For 11 crystals that contain rubidium, the table gives the mean nearest-neighbour distance and longitudinal speed of sound. These values come from calculations with PBEsol, carried out in Quantum ESPRESSO.

| crystal | structure | mean nearest-neighbour distance (Å) | longitudinal speed of sound (km/s) |
|---|---|---|---|
| RbCdBr3 | cubic perovskite | 2.9565 | 3.2 |
| CsRbTiF6 | P3m1 | 2.1383 | 3.0 |
| Rb4IF3 | Pm-3m | 3.1917 | 2.9 |
| Rb2MoO4 | spinel | 2.0800 | 4.0 |
| Rb2BrF | P4/mmm | 3.2153 | 2.9 |
| RbAgCl2 | P4/mmm | 2.9863 | 3.2 |
| Cs2RbInF6 | Fm-3m | 2.3858 | 3.2 |
| RbZnF3 | cubic perovskite | 2.2221 | 5.1 |
| RbK3H4 | Pm-3m | 2.8375 | 3.9 |
| Rb3LiI4 | Pm-3m | 3.5406 | 2.4 |
| Rb4I3Br | Pm-3m | 3.5986 | 2.3 |

On the whole, crystals with a larger mean nearest-neighbour distance have a lower longitudinal speed of sound, though there are exceptions. The tendency does not always hold. For RbK3H4 the mean nearest-neighbour distance is 2.8375 Å, for CsRbTiF6 it is 2.1383 Å. The longitudinal speed of sound of RbK3H4 is 3.9 km/s, which is higher than the 3.0 km/s of CsRbTiF6.